# Density and electronic permittivity in crystals that contain sulfur

This table reports calculated density and electronic permittivity for 12 crystals that contain sulfur. The calculations used r2SCAN in the unnamed plane-wave code.

```
crystal	structure	density (g/cm³)	electronic relative permittivity
CdS	R3m	4.724	5.448
GaCd2AgS4	I-42m	4.701	5.806
MgZn4S2O3	Cm	4.535	4.699
Sr4Te3S	Pm-3m	4.488	5.074
Zn3CdS4	P-43m	4.333	5.468
MgZn4S5	Imm2	3.674	5.051
SnS2	I-42d	3.497	5.028
Al3GaTe2S4	Cm	3.432	5.283
SrLi2SnS4	I-42m	3.227	4.654
Na2CuPS4	I-4	2.666	4.975
Be4S3O	P-43m	2.513	4.793
CaSO4	F-43m	1.482	1.776
```

For the majority of entries, a higher electronic permittivity is accompanied by a higher density. The tendency does not hold for Al3GaTe2S4 relative to MgZn4S2O3: with 5.283 against 4.699, Al3GaTe2S4 has the higher electronic permittivity, but its density of 3.432 g/cm³ is lower than that of MgZn4S2O3, 4.535 g/cm³. Averaged over the 3 crystals that contain cadmium, the density is 4.586 g/cm³. For the remaining crystals, the mean is 3.279 g/cm³.